### Calculated band gaps for crystals of space group I-42d

Calculated band gaps of 12 crystals of space group I-42d. Method GLLB-SC, program GPAW 26.7.0. The structures used had been relaxed with PBEsol. Mean atomic mass comes from the formula alone.

| crystal | band gap (eV) | mean atomic mass (u) |
|---|---|---|
| MgSiSb2 | 1.626 | 74 |
| SiGe2Sn | 0.757 | 73 |
| SiSe2 | 3.913 | 62 |
| ZnGeP2 | 1.928 | 50 |
| AlCuS2 | 3.864 | 39 |
| GeO2 | 6.845 | 35 |
| Ge2SiN4 | 4.255 | 33 |
| Si2GeN4 | 5.216 | 26 |
| SiO2 | 10.199 | 20 |
| B2PN | 3.588 | 17 |
| CO2 | 11.833 | 15 |
| LiBO2 | 12.096 | 12 |

The largest band gap belongs to LiBO2 at 12.096 eV, the smallest band gap to SiGe2Sn at 0.757 eV. Crystals with a larger band gap mostly have a lower mean atomic mass.

An exception is GeO2: its band gap is larger than that of B2PN (6.845 eV against 3.588 eV), yet its mean atomic mass is higher (35 u against 17 u). In CO2 11.833 eV, SiO2 10.199 eV, GeO2 6.845 eV, one element moves down its group and band gap falls at each step. Mean band gap: 10.243 eV for the 4 crystals that contain oxygen, 3.143 eV for the rest.